Table of surface energy and work function for films with (11-20) faces that contain nitrogen

The table lists surface energy and work function for 13 films with (11-20) faces that contain nitrogen, all calculated with r2SCAN in the unnamed code.

| crystal | crystal structure | film | surface energy (J/m²) | work function (eV) |
|---|---|---|---|---|
| TaN(11-20) | WC type | 4.4 Å | 3.55 | 4.30 |
| Ti2CN(11-20) | R-3m | 7.5 Å | 3.39 | 3.54 |
| NbN(11-20) | WC type | 8.8 Å | 3.20 | 4.14 |
| ZrTiN2(11-20) | R-3m | 4.7 Å | 2.90 | 2.92 |
| VMoN2(11-20) | P-6m2 | 6.9 Å | 2.63 | 3.83 |
| ZrNbN2(11-20) | P-6m2 | 7.7 Å | 2.51 | 3.90 |
| ZrV2CN2(11-20) | P3m1 | 4.5 Å | 2.51 | 3.50 |
| Hf2AlN(11-20) | P6_3/mmc | 7.9 Å | 2.16 | 3.28 |
| WN(11-20) | WC type | 10.0 Å | 1.83 | 4.46 |
| GaInN2(11-20) | R-3m | 6.3 Å | 1.52 | 4.76 |
| WMoN2(11-20) | P3m1 | 8.8 Å | 1.29 | 4.12 |
| Ce2AsN(11-20) | R-3m | 3.8 Å | 0.98 | 2.35 |
| ScCu2N2Cl(11-20) | P-6m2 | 7.9 Å | 0.59 | 4.75 |

GaInN2(11-20) has the largest work function of the set, 4.76 eV, while the smallest work function is that of Ce2AsN(11-20), 2.35 eV. No clear relation between surface energy and work function shows up in this table.